For 7 crystals of two elements I ran PBE+D3(BJ) calculations in VASP to get the densities of states near the Fermi level. The values are in the table. Geometries: relaxed earlier with PBE, then kept fixed for these calculations. Mean atomic masses follow from the formulas alone.

```
crystal             mean atomic mass (u)  DOS within 0.2 eV of the Fermi level (states/eV per atom)
LaMg (CsCl type)                      82                                                       1.08
InAu3 (Pmmn)                         176                                                       0.33
SiC (rock salt)                       20                                                       0.16
LaIn3 (Cu3Au type)                   121                                                       0.57
Li3Al2 (R-3m)                         15                                                       0.20
Si3C (P3m1)                           24                                                       0.22
Cu3Au (Cu3Au type)                    97                                                       0.27
```

As a rough rule, a higher density of states near the Fermi level comes with a higher mean atomic mass in these crystals. One exception is LaMg: its density of states near the Fermi level is higher than that of InAu3 (1.08 states/eV per atom against 0.33 states/eV per atom), yet its mean atomic mass is lower (82 u against 176 u). The density of states near the Fermi level runs from 0.16 states/eV per atom for SiC up to 1.08 states/eV per atom for LaMg.